This table gives the band gaps of 20 crystals that contain gallium. The figures were calculated, using HSE06 within VASP. Note for reference: the atomic positions and cells were relaxed with r2SCAN before these calculations were run. We include the mean atomic mass for comparison, but it is derived from the formula rather than from the calculations.

| crystal | structure | band gap (eV) | mean atomic mass (u) |
|---|---|---|---|
| Ti3GaN4 | Pm-3m | 0.00 | 34 |
| Sc5GaP6 | P4/mmm | 0.00 | 40 |
| Ga5BP2N4 | P3m1 | 0.00 | 40 |
| GaInSbAs | Pmm2 | 0.17 | 95 |
| Ga2In5As7 | R3m | 0.37 | 88 |
| Ga4C3 | R-3m | 1.09 | 45 |
| AlGa2Sb3 | Imm2 | 1.26 | 89 |
| GaIn5P6 | P3m1 | 1.27 | 69 |
| GaIn3P4 | P-43m | 1.60 | 67 |
| Ga2Te5 | I4/m | 1.64 | 111 |
| Sc3Al3Ga2P8 | Cmm2 | 1.68 | 38 |
| Ga4As3P | P-43m | 1.69 | 67 |
| Ga2AsP | Pmn2_1 | 2.07 | 61 |
| AlGa2In2P5 | Imm2 | 2.10 | 55 |
| AlGa2InP4 | P-4m2 | 2.17 | 51 |
| AlGa3P4 | P-43m | 2.31 | 45 |
| AlGa2Ag3O6 | C2/m | 2.35 | 49 |
| Al2GaInS6 | R3 | 2.62 | 43 |
| Ga2S3 | I4_1md | 3.75 | 47 |
| ScGaO3 | R3c | 5.73 | 33 |

In this table there is no clear relation between the band gap and the mean atomic mass.